### Crystals of three elements and their formation energy, density and mean nearest-neighbour distance

Here we compare 8 crystals of three elements. For each, the table gives the formation energy, density and mean nearest-neighbour distance. These were calculated with SevenNet-0, using SevenNet 0.13.0.

| crystal | formation energy (eV/atom) | density (g/cm³) | mean nearest-neighbour distance (Å) |
|---|---|---|---|
| FeCo2Ni (P4mm) | 0.0122 | 8.9 | 2.449 |
| Ag3BO3 (R32) | -0.9079 | 6.5 | 1.742 |
| InBP2 (P-4m2) | -0.0330 | 4.4 | 2.156 |
| Ag3Br2Cl (P-3m1) | -0.4393 | 5.9 | 2.878 |
| CdAl2O4 (Cmcm) | -2.3864 | 5.6 | 1.969 |
| AlIn2P3 (Cm) | -0.3436 | 4.0 | 2.475 |
| HfSiSe4 (P-4m2) | -0.5398 | 6.4 | 2.563 |
| InCuO (Cmme) | -0.5253 | 6.1 | 1.997 |

FeCo2Ni has the highest density here, 8.9 g/cm³. AlIn2P3 has the lowest, 4.0 g/cm³. The density does not follow the mean nearest-neighbour distance in any clear way. Neither rises nor falls with the other. FeCo2Ni and AlIn2P3 are a useful pair. They share nearly the same mean nearest-neighbour distance (2.449 Å and 2.475 Å). Yet their density is clearly different (8.9 g/cm³ and 4.0 g/cm³). Consider the 3 crystals that contain indium. Their density averages 4.8 g/cm³. For all other crystals, the average is 6.7 g/cm³.